Calculated band gap and mean nearest-neighbour distance are given here for 11 crystals with the half-Heusler structure that contain tellurium. The method is PBEsol, and the program is VASP 6.6.1.

| crystal | band gap (eV) | mean nearest-neighbour distance (Å) |
|---|---|---|
| KNaTe | 2.0 | 3.3413 |
| RbKTe | 2.0 | 3.5855 |
| RbNaTe | 1.9 | 3.4384 |
| CsKTe | 1.9 | 3.6827 |
| ZrRuTe | 1.0 | 2.7047 |
| TiFeTe | 1.0 | 2.5145 |
| ScCoTe | 0.9 | 2.5876 |
| CeTeO | 0.8 | 2.8698 |
| TiRuTe | 0.7 | 2.6252 |
| TiOsTe | 0.6 | 2.6434 |
| MnCoTe | 0.0 | 2.4981 |

The mean nearest-neighbour distance and the band gap tend to rise together in this table. The tendency fails for TiOsTe and TiFeTe. The mean nearest-neighbour distance is 2.6434 Å for TiOsTe and 2.5145 Å for TiFeTe. The band gap is 0.6 eV for TiOsTe and 1.0 eV for TiFeTe, so that of TiOsTe is smaller. The tendency also fails for CsKTe and KNaTe. CsKTe has the larger mean nearest-neighbour distance, with 3.6827 Å compared with 3.3413 Å. Its band gap of 1.9 eV is nonetheless smaller than the value of 2.0 eV for KNaTe. Compare TiFeTe and MnCoTe. Their mean nearest-neighbour distance is almost equal: 2.5145 Å and 2.4981 Å. Their band gap is not: 1.0 eV and 0.0 eV. The mean band gap is 2.0 eV for crystals that contain potassium. There are 3 of them. The remaining crystals average 0.9 eV.

With PBEsol, calculated band gaps usually fall short of experiment.